# Computed density of states near the Fermi level, maximum zone-centre phonon frequency without LO shift and mean nearest-neighbour distance of crystals that contain niobium

Below you will find density of states near the Fermi level, maximum zone-centre phonon frequency without LO shift and mean nearest-neighbour distance of 11 crystals that contain niobium. The numbers come from PBE+D3(BJ) calculations run in VASP. Keep in mind that the mean atomic mass is taken from the formula rather than calculated.

| crystal | structure | DOS within 0.2 eV of the Fermi level (states/eV per atom) | mean atomic mass (u) | max. phonon at Γ, no LO shift (cm⁻¹) | mean nearest-neighbour distance (Å) |
|---|---|---|---|---|---|
| NbSeO | P6_3mc | 1.23 | 62.63 | 461.67 | 2.26 |
| NbWS4 | P-6m2 | 0.42 | 67.50 | 420.07 | 2.43 |
| NbS2 | CdI2 type | 0.54 | 52.34 | 407.48 | 2.47 |
| NbSnS4 | P-3m1 | 0.37 | 56.64 | 376.81 | 2.52 |
| NbSe2 | CdI2 type | 0.55 | 83.62 | 310.86 | 2.60 |
| NbSe2 | R-3m | 0.59 | 83.62 | 312.34 | 2.60 |
| ScNbSe4 | P-6m2 | 1.04 | 75.62 | 280.14 | 2.65 |
| NbTeSe | P-3m1 | 1.00 | 99.83 | 266.88 | 2.66 |
| LuNbSe4 | P-6m2 | 1.07 | 97.29 | 265.43 | 2.70 |
| YNbSe4 | P-6m2 | 1.14 | 82.95 | 256.69 | 2.72 |
| ScNbTe4 | P-6m2 | 1.00 | 108.04 | 240.78 | 2.85 |

The maximum zone-centre phonon frequency without LO shift is highest for NbSeO, at 461.67 cm⁻¹, and lowest for ScNbTe4, at 240.78 cm⁻¹. Sorting by mean nearest-neighbour distance mostly sorts by maximum zone-centre phonon frequency without LO shift in reverse: crystals with a larger mean nearest-neighbour distance generally show a lower maximum zone-centre phonon frequency without LO shift. Crystals that contain sulfur (3 of them) average 401.45 cm⁻¹ in maximum zone-centre phonon frequency without LO shift, compared with 299.35 cm⁻¹ for the remainder.